**Crystals that contain aluminium: elastic constant C12, transverse speed of sound and elastic constant C33**

Each row is one of 12 crystals that contain aluminium. The columns hold elastic constant C12, transverse speed of sound and elastic constant C33. The values come from MACE-MPA-0 calculations run in MACE 0.3.16.

| crystal | structure | C12 (GPa) | transverse speed of sound (km/s) | C33 (GPa) |
|---|---|---|---|---|
| TiAl6Co | P-6m2 | 116.7 | 3.773 | 226.1 |
| TiAl2Mo3C2 | P3m1 | 128.6 | 3.958 | 315.5 |
| LiAl3 | I4/mmm | 40.9 | 3.433 | 94.5 |
| Nb3Al | R-3m | 136.0 | 2.776 | 240.6 |
| TiAlAg2 | P4/mmm | 75.1 | 2.077 | 116.5 |
| Sc2TiAlO6 | R32 | 179.6 | 3.491 | 167.2 |
| Al2InCuO4 | P-6m2 | 96.1 | 3.759 | 392.9 |
| La2AlGaO6 | P4/mmm | 132.8 | 4.003 | 321.1 |
| Ti2AlCo | P4/mmm | 90.8 | 2.851 | 198.3 |
| AlInCu2O5 | P6_3/mmc | 122.8 | 2.275 | 176.8 |
| Al9Ni | P-6m2 | 70.2 | 2.462 | 121.8 |
| HfCrAlN3 | I4mm | 130.7 | 3.671 | 440.6 |

Where the elastic constant C33 is higher, the transverse speed of sound is usually higher too. Compare AlInCu2O5 with LiAl3. The elastic constant C33 of AlInCu2O5, 176.8 GPa, is higher than the 94.5 GPa of LiAl3. The transverse speed of sound of AlInCu2O5, 2.275 km/s, is lower than the 3.433 km/s of LiAl3. This goes against the tendency. The transverse speed of sound ranges from 2.077 km/s for TiAlAg2 to 4.003 km/s for La2AlGaO6.